For this exercise I calculated the density and mean nearest-neighbour distance of 12 crystals that contain platinum with PBE, running VASP, and collected the results in the table below. The mean atomic mass column is taken from the formula, not from the calculations.

```
crystal	structure	density (g/cm³)	mean nearest-neighbour distance (Å)	mean atomic mass (u)
CaCu3Pt4O12	Im-3	9.106	1.99	60.2
Pt4Bi7Sb	R3	12.505	2.78	197.1
Cu5Pt	R-3m	9.223	2.42	85.5
Ti4Ni4PtSiGe2	Pm	7.792	2.44	66.2
PdPtF8	C2	5.517	1.93	45.3
Pd3PtGe4	Pm	10.005	2.52	100.6
CoPtB2	P2_1/m	12.095	2.03	68.9
AuPt	P4/nmm	19.464	2.82	196.0
HfTiPt2S8	C2/m	5.783	2.44	72.7
Cd3Pt3Sn2	Pmm2	11.153	2.74	145.0
LaPtSi	I4_1md	8.971	2.70	120.7
NiPtSiGe	P2_1	10.206	2.42	88.6
```

Crystals with a higher mean atomic mass mostly have a higher density as well. Compare LaPtSi with CoPtB2: with mean atomic mass values of 120.7 u and 68.9 u, the mean atomic mass of LaPtSi is higher. Its density, however, is lower, at 8.971 g/cm³ against 12.095 g/cm³. The volume per atom is 22.34 Å³ for LaPtSi and 9.46 Å³ for CoPtB2. This is why LaPtSi is less dense than CoPtB2 despite its heavier atoms: density is mean atomic mass divided by volume per atom. No crystal in the table has a density above that of AuPt (19.464 g/cm³) or below that of PdPtF8 (5.517 g/cm³). A similar mean atomic mass does not guarantee a similar density. For Pt4Bi7Sb I get 197.1 u and 12.505 g/cm³, for AuPt 196.0 u and 19.464 g/cm³.